**Crystals of two elements and their mean nearest-neighbour distance, Fermi velocity and density**

For 16 crystals of two elements I have computed the mean nearest-neighbour distance, Fermi velocity and density with vdW-DF-C09, using SIESTA. The results are collected in the table below.

<table>
<tr><th>crystal</th><th>structure</th><th>mean nearest-neighbour distance (Å)</th><th>mean Fermi velocity (×10⁵ m/s)</th><th>density (g/cm³)</th></tr>
<tr><td>ScCl</td><td>R-3m</td><td>2.566</td><td>0.9</td><td>3.0</td></tr>
<tr><td>Al2Mo</td><td>I4/mmm</td><td>2.685</td><td>3.0</td><td>5.4</td></tr>
<tr><td>VAu3</td><td>Cu3Au type</td><td>2.881</td><td>3.1</td><td>15.8</td></tr>
<tr><td>NiCu</td><td>Cmmm</td><td>2.419</td><td>3.3</td><td>9.3</td></tr>
<tr><td>Nb3Si</td><td>Cu3Au type</td><td>2.857</td><td>3.4</td><td>7.7</td></tr>
<tr><td>TaP</td><td>WC type</td><td>2.527</td><td>3.6</td><td>11.3</td></tr>
<tr><td>CuIr</td><td>Cmmm</td><td>2.566</td><td>3.8</td><td>16.0</td></tr>
<tr><td>Ge3C</td><td>P3m1</td><td>2.145</td><td>4.4</td><td>5.4</td></tr>
<tr><td>YGa2</td><td>P6/mmm</td><td>2.662</td><td>6.1</td><td>6.2</td></tr>
<tr><td>MoP</td><td>WC type</td><td>2.451</td><td>6.3</td><td>7.3</td></tr>
<tr><td>HfAl3</td><td>I4/mmm</td><td>2.780</td><td>6.4</td><td>6.3</td></tr>
<tr><td>TiN</td><td>rock salt</td><td>2.111</td><td>7.3</td><td>5.5</td></tr>
<tr><td>ScAl3</td><td>Cu3Au type</td><td>2.897</td><td>7.4</td><td>3.0</td></tr>
<tr><td>PdBi</td><td>NiAs type</td><td>2.849</td><td>8.5</td><td>11.6</td></tr>
<tr><td>Al2Cu</td><td>I4/mmm</td><td>2.629</td><td>11.7</td><td>4.5</td></tr>
<tr><td>SnP</td><td>rock salt</td><td>2.785</td><td>14.3</td><td>5.8</td></tr>
</table>

I can see no clear relation between density and Fermi velocity in this table.